The table lists the density, density of states near the Fermi level, band gap and volume per atom of 11 crystals that contain arsenic. All values were calculated with r2SCAN in VASP.

```json
[
  {"crystal": "ScAs2S4I (P4/mmm)", "density (g/cm³)": 3.4, "DOS within 0.2 eV of the Fermi level (states/eV per atom)": 0.29, "band gap (eV)": 0.0, "volume per atom (Å³)": 27.3},
  {"crystal": "ScAs (P6_3/mmc)", "density (g/cm³)": 3.9, "DOS within 0.2 eV of the Fermi level (states/eV per atom)": 0.05, "band gap (eV)": 0.0, "volume per atom (Å³)": 25.2},
  {"crystal": "Be3InAs2P (P-6m2)", "density (g/cm³)": 4.5, "DOS within 0.2 eV of the Fermi level (states/eV per atom)": 0.29, "band gap (eV)": 0.0, "volume per atom (Å³)": 17.1},
  {"crystal": "KFe2As2 (I4/mmm)", "density (g/cm³)": 5.1, "DOS within 0.2 eV of the Fermi level (states/eV per atom)": 0.46, "band gap (eV)": 0.0, "volume per atom (Å³)": 19.5},
  {"crystal": "Ga3Sb2As (P3m1)", "density (g/cm³)": 5.4, "DOS within 0.2 eV of the Fermi level (states/eV per atom)": 0.02, "band gap (eV)": 0.0, "volume per atom (Å³)": 26.8},
  {"crystal": "Ga3As2N5 (I-4m2)", "density (g/cm³)": 5.5, "DOS within 0.2 eV of the Fermi level (states/eV per atom)": 0.31, "band gap (eV)": 0.0, "volume per atom (Å³)": 13.0},
  {"crystal": "Ti3AsO2 (P-3m1)", "density (g/cm³)": 5.8, "DOS within 0.2 eV of the Fermi level (states/eV per atom)": 0.79, "band gap (eV)": 0.0, "volume per atom (Å³)": 12.0},
  {"crystal": "GaInAsN (Cm)", "density (g/cm³)": 6.0, "DOS within 0.2 eV of the Fermi level (states/eV per atom)": 0.06, "band gap (eV)": 0.0, "volume per atom (Å³)": 19.0},
  {"crystal": "In2AsN (P-4m2)", "density (g/cm³)": 6.2, "DOS within 0.2 eV of the Fermi level (states/eV per atom)": 0.09, "band gap (eV)": 0.0, "volume per atom (Å³)": 21.4},
  {"crystal": "Mo2AsP (P-6m2)", "density (g/cm³)": 8.1, "DOS within 0.2 eV of the Fermi level (states/eV per atom)": 0.41, "band gap (eV)": 0.0, "volume per atom (Å³)": 15.3},
  {"crystal": "Lu4Sb2AsP (P2/m)", "density (g/cm³)": 8.7, "DOS within 0.2 eV of the Fermi level (states/eV per atom)": 0.12, "band gap (eV)": 0.0, "volume per atom (Å³)": 24.9}
]
```

The density of states near the Fermi level generally decreases with increasing volume per atom. This holds for most, though not necessarily all, of the crystals. ScAs2S4I and GaInAsN run against this trend. ScAs2S4I has the larger volume per atom (27.3 Å³ against 19.0 Å³). Yet its density of states near the Fermi level is higher, at 0.29 states/eV per atom against 0.06 states/eV per atom.

Some of these crystals exist only on paper. Calculations of this kind do not show whether all of them can be made.